# Crystals of space group P-3m1, calculated Debye temperature, shear modulus and Poisson's ratio

The table lists Debye temperature, shear modulus and Poisson's ratio for 8 crystals of space group P-3m1, calculated with PBEsol in the unnamed plane-wave code.

```
crystal	elastic Debye temperature (K)	shear modulus (GPa)	Poisson's ratio
Sc3CoCu2	372.9	44.24	0.3207
Hf2PC	363.9	80.77	0.3100
LaMg2Ge2	280.2	27.04	0.2958
SiSn5	216.1	22.92	0.2840
Mg2NbO3	764.9	132.59	0.2292
Al2InN3	782.0	154.00	0.2250
Zr2HfCN2	625.9	174.85	0.2224
Ti3C2N	979.8	209.54	0.1993
```

- At 209.54 GPa, the shear modulus of Ti3C2N is the highest shear modulus in the table. At 22.92 GPa, that of SiSn5 is the lowest shear modulus.
- Crystals with a higher shear modulus mostly have a higher Debye temperature.
- Hf2PC is an exception: its shear modulus is higher than that of Sc3CoCu2 (80.77 GPa against 44.24 GPa), yet its Debye temperature is lower (363.9 K against 372.9 K).
- For the 3 crystals that contain nitrogen, the shear modulus averages 179.46 GPa. The remaining crystals average 61.51 GPa.